The following 9 point defects in crystals that contain tantalum are listed with their distance to the site's neighbours, substitution energy, gap between filled and empty levels and change in volume per atom, as calculated with HSE06 in the unnamed program.

| crystal | crystal structure | defect | mean distance to neighbours (Å) | substitution energy (eV) | gap between filled and empty levels (eV) | change in volume (%) |
|---|---|---|---|---|---|---|
| Ca2Ta2O7 | Fd-3m | P-doped, cell of 44 atoms | 2.3814 | 8.32 | 1.2 | 3.139 |
| TaNO | C2/m | Bi-doped, cell of 48 atoms | 2.1789 | 7.79 | 2.5 | 1.203 |
| LiTaO3 | R3c | P-doped, cell of 40 atoms | 2.4269 | 7.73 | 1.8 | 4.263 |
| Ta2VO6 | P4_2/mnm | Bi-doped, cell of 36 atoms | 2.2687 | 5.77 | 1.2 | 1.768 |
| Ba2LaTaO6 | R-3 | N-doped, cell of 30 atoms | 2.0814 | 5.42 | 2.0 | 0.626 |
| YTaO4 | C2/c | Mo-doped, cell of 24 atoms | 1.8644 | 3.88 | 2.0 | −0.199 |
| Ta3N5 | Cmcm | V-doped, cell of 48 atoms | 2.0563 | 1.67 | 2.1 | −0.723 |
| Li7TaO6 | R3 | Na-doped, cell of 28 atoms | 2.1891 | 1.48 | 6.1 | 3.626 |
| Y3TaO7 | Cmcm | La-doped, cell of 44 atoms | 2.5421 | −0.09 | 5.2 | 1.106 |

Among these crystals, the change in volume per atom is largest for P-doped LiTaO3 and smallest for V-doped Ta3N5, at 4.263 % and −0.723 % respectively. On the whole, the change in volume per atom and the distance to the site's neighbours rise together: where the change in volume per atom is larger, the distance to the site's neighbours is mostly larger too. The trend does not hold everywhere. Compared with La-doped Y3TaO7, Na-doped Li7TaO6 has a larger change in volume per atom (3.626 % against 1.106 %), but its distance to the site's neighbours is smaller (2.1891 Å against 2.5421 Å).

These are neutral defects, and the stated energies correspond to exchanging atoms with the pure elements.